These are calculated values, not measured ones: degree of spin polarisation near the Fermi level, net spin moment per atom, mean nearest-neighbour distance and formation energy for 6 crystals of space group P-6m2, computed with PBEsol using Quantum ESPRESSO 7.5.

| crystal | degree of spin polarisation (%) | net moment per atom (μB) | mean nearest-neighbour distance (Å) | formation energy (eV/atom) |
|---|---|---|---|---|
| Ti2Ta3N5 | 2.37 | 0.09 | 2.172 | -1.4841 |
| ZrTiN2 | 18.02 | 0.12 | 2.175 | -1.8330 |
| Sc2MnSO3 | 60.38 | 0.67 | 2.092 | -2.3919 |
| Co3Pt2Re3 | 16.49 | 0.36 | 2.579 | -0.0139 |
| Co7Ir | 38.30 | 1.48 | 2.442 | 0.0588 |
| Co3Ag | 68.58 | 1.25 | 2.450 | 0.2680 |

There is a tendency for the mean nearest-neighbour distance to be larger where the formation energy is higher. An exception to this is Ti2Ta3N5 compared with ZrTiN2. Its formation energy is higher (-1.4841 eV/atom against -1.8330 eV/atom), and still its mean nearest-neighbour distance (2.172 Å) is smaller than that of ZrTiN2 (2.175 Å). Of these crystals, 3 contain cobalt. Their mean formation energy is 0.1043 eV/atom, while the others have a mean of -1.9030 eV/atom.